For 6 crystals that contain bismuth, we calculated the bulk modulus, density of states near the Fermi level and elastic constant C11 with r2SCAN, using VASP. The results are given below. The mean atomic mass follows from the formula alone and does not depend on the calculations.

<table>
<tr><th>crystal</th><th>mean atomic mass (u)</th><th>bulk modulus (GPa)</th><th>DOS within 0.2 eV of the Fermi level (states/eV per atom)</th><th>C11 (GPa)</th></tr>
<tr><td>YBi (rock salt)</td><td>149</td><td>58.7</td><td>0.116</td><td>139</td></tr>
<tr><td>Ca6SiBiN2 (Fm-3m)</td><td>51</td><td>60.8</td><td>0.491</td><td>123</td></tr>
<tr><td>In2BiAs (P-4m2)</td><td>128</td><td>44.8</td><td>0.399</td><td>77</td></tr>
<tr><td>SrCd2Bi2 (P-3m1)</td><td>146</td><td>37.2</td><td>0.048</td><td>69</td></tr>
<tr><td>GaInBi2 (P-4m2)</td><td>151</td><td>39.1</td><td>0.071</td><td>67</td></tr>
<tr><td>Mg3Bi (Cu3Au type)</td><td>70</td><td>43.5</td><td>0.362</td><td>54</td></tr>
</table>

Where the density of states near the Fermi level is higher, the bulk modulus is usually higher too. Compared with YBi, In2BiAs has a higher density of states near the Fermi level (0.399 states/eV per atom against 0.116 states/eV per atom) but a lower bulk modulus (44.8 GPa against 58.7 GPa), contrary to the trend. The density of states near the Fermi level spans from 0.048 states/eV per atom for SrCd2Bi2 to 0.491 states/eV per atom for Ca6SiBiN2.